In the table below, 14 crystals that contain indium are listed together with their maximum zone-centre phonon frequency without LO shift and mean nearest-neighbour distance, which were calculated with MACE-MPA-0 using MACE. The mean atomic mass is determined by the formula alone and does not come from the calculations.

| crystal | max. phonon at Γ, no LO shift (cm⁻¹) | mean atomic mass (u) | mean nearest-neighbour distance (Å) |
|---|---|---|---|
| InSnBrO3 (Pmmm) | 603 | 60 | 2.1540 |
| Sc4GaIn3N8 (Pm) | 573 | 44 | 2.2431 |
| In5CuO8 (F-43m) | 545 | 55 | 2.1504 |
| TiInF4 (P-43m) | 534 | 40 | 1.9923 |
| InAg7O4 (C2/m) | 497 | 78 | 2.1061 |
| LaInCu2Te2O2 (P4mm) | 406 | 84 | 2.4783 |
| AlGaIn2As4 (Pmm2) | 318 | 78 | 2.5452 |
| GaIn5As6 (P-4m2) | 225 | 91 | 2.6419 |
| Cs2InAuBr6 (I4/mmm) | 208 | 106 | 2.8792 |
| InCuPt (half-Heusler) | 193 | 124 | 2.6084 |
| In3Au3Sb2 (Pmm2) | 155 | 147 | 2.7877 |
| MgIn (CsCl type) | 154 | 70 | 3.1456 |
| InNi2Sb (Heusler) | 141 | 88 | 2.7719 |
| SrInSn (Pnma) | 116 | 107 | 3.1776 |

As a rule, the crystals with the higher maximum zone-centre phonon frequency without LO shift are those with the smaller mean nearest-neighbour distance. InSnBrO3 and TiInF4 run against this tendency. Although InSnBrO3 has the higher maximum zone-centre phonon frequency without LO shift (603 cm⁻¹, compared with 534 cm⁻¹ for TiInF4), its mean nearest-neighbour distance of 2.1540 Å is larger than the 1.9923 Å of TiInF4. Of the crystals listed, InSnBrO3 has the highest maximum zone-centre phonon frequency without LO shift, at 603 cm⁻¹, and SrInSn the lowest, at 116 cm⁻¹. For the 4 crystals that contain oxygen, the mean maximum zone-centre phonon frequency without LO shift is 513 cm⁻¹. For the remaining crystals it is 262 cm⁻¹.